# Calculated values: density of states near the Fermi level, mean nearest-neighbour distance and band gap of crystals of four elements

The following table gives calculated density of states near the Fermi level, mean nearest-neighbour distance and band gap for 11 crystals of four elements. The calculations used r2SCAN as implemented in the unnamed code. The mean atomic mass is given by the composition alone and requires no calculation of the crystal.

```
crystal              DOS within 0.2 eV of the Fermi level (states/eV per atom)  mean nearest-neighbour distance (Å)  band gap (eV)  mean atomic mass (u)
MnZnNiRh (Pmmm)                                                          0.359                                2.549            0.0                 70.48
CuIrWMo (Pmm2)                                                           0.628                                2.688            0.0                133.89
Ni4AgSn2Sb (I4/mmm)                                                      0.638                                2.564            0.0                 87.73
Ti2CoNi2Si4 (P3m1)                                                       0.282                                2.351            0.0                 42.71
FeNi4Pd2Pt (P4mm)                                                        0.938                                2.521            0.0                 87.32
Zr2TiNbN4 (P4/mmm)                                                       0.412                                2.234            0.0                 47.41
Ba2HfNbO6 (P4/mmm)                                                       0.251                                2.231            0.0                 64.21
Al3NiCuRu (P3m1)                                                         0.495                                2.513            0.0                 50.71
TaMo2CN2 (P-6m2)                                                         0.298                                2.193            0.0                 68.81
ZrSiGe2N4 (I-4)                                                          0.161                                1.943            0.0                 40.07
Sr2NbSbO6 (Pmm2)                                                         0.264                                2.040            0.0                 48.59
```

Of all entries, the largest mean nearest-neighbour distance belongs to CuIrWMo (2.688 Å) and the smallest mean nearest-neighbour distance to ZrSiGe2N4 (1.943 Å). A higher density of states near the Fermi level tends to go with a larger mean nearest-neighbour distance, although not in every case. Take FeNi4Pd2Pt and CuIrWMo. The density of states near the Fermi level of FeNi4Pd2Pt is higher, 0.938 states/eV per atom against 0.628 states/eV per atom, but its mean nearest-neighbour distance, 2.521 Å, is smaller than that of CuIrWMo, 2.688 Å. The results say nothing about whether all of these crystals can be produced, and some are purely hypothetical.